The following table gives calculated defect formation energy and outward shift of the neighbours for 13 carbon vacancies. The calculations used PBEsol and were carried out in VASP.

| crystal | crystal structure | defect | defect formation energy (eV) | mean outward shift of neighbours (Å) |
|---|---|---|---|---|
| TaC | P6_3mc | C vacancy (site 2 of 2), cell of 31 atoms | 1.4 | -0.21 |
| Cs2PtC2 | P-3m1 | C vacancy, cell of 29 atoms | 4.0 | -0.19 |
| Si2C3 | I-4m2 | C vacancy (site 4 of 4), cell of 49 atoms | 3.2 | -0.09 |
| ZrTa4C5 | R-3m | C vacancy (site 3 of 3), cell of 39 atoms | 0.5 | 0.05 |
| Ti2Ta2C3 | R3m | C vacancy (site 2 of 3), cell of 27 atoms | 1.7 | 0.05 |
| ScNbInC | P-6m2 | C vacancy, cell of 31 atoms | 2.9 | 0.05 |
| MoSi4C5 | P3m1 | C vacancy (site 3 of 5), cell of 39 atoms | 2.9 | 0.06 |
| Ti8C5 | R-3m | C vacancy (site 3 of 3), cell of 25 atoms | 2.1 | 0.06 |
| Y3TlC | Pm-3m | C vacancy, cell of 39 atoms | 1.3 | 0.07 |
| HfTiCN | R3m | C vacancy, cell of 27 atoms | 1.3 | 0.10 |
| Al2TeC | R3m | C vacancy, cell of 27 atoms | 0.8 | 0.12 |
| HfTi3C2N2 | Pmm2 | C vacancy (next to 6 Ti), cell of 31 atoms | 1.2 | 0.13 |
| Si5C | P2/m | C vacancy, cell of 23 atoms | -0.1 | 0.28 |

The table shows an inverse tendency between defect formation energy and outward shift of the neighbours. A higher defect formation energy mostly comes with a smaller outward shift of the neighbours. The C vacancy in ScNbInC and the C vacancy in TaC go against this tendency. The defect formation energy of the C vacancy in ScNbInC (2.9 eV) is higher than that of the C vacancy in TaC (1.4 eV), yet its outward shift of the neighbours (0.05 Å) is larger than the outward shift of the neighbours of the C vacancy in TaC (-0.21 Å). The C vacancy in Y3TlC and the C vacancy in ZrTa4C5 form a further exception. The C vacancy in Y3TlC has 1.3 eV for its defect formation energy and the C vacancy in ZrTa4C5 has 0.5 eV, so the defect formation energy of the C vacancy in Y3TlC is higher. Even so, the C vacancy in Y3TlC has an outward shift of the neighbours of 0.07 Å, which is larger than the 0.05 Å of the C vacancy in ZrTa4C5. The outward shift of the neighbours spans a range from -0.21 Å for the C vacancy in TaC up to 0.28 Å for the C vacancy in Si5C. We consider neutral defects only, and the energies assume atoms are exchanged with the pure elements.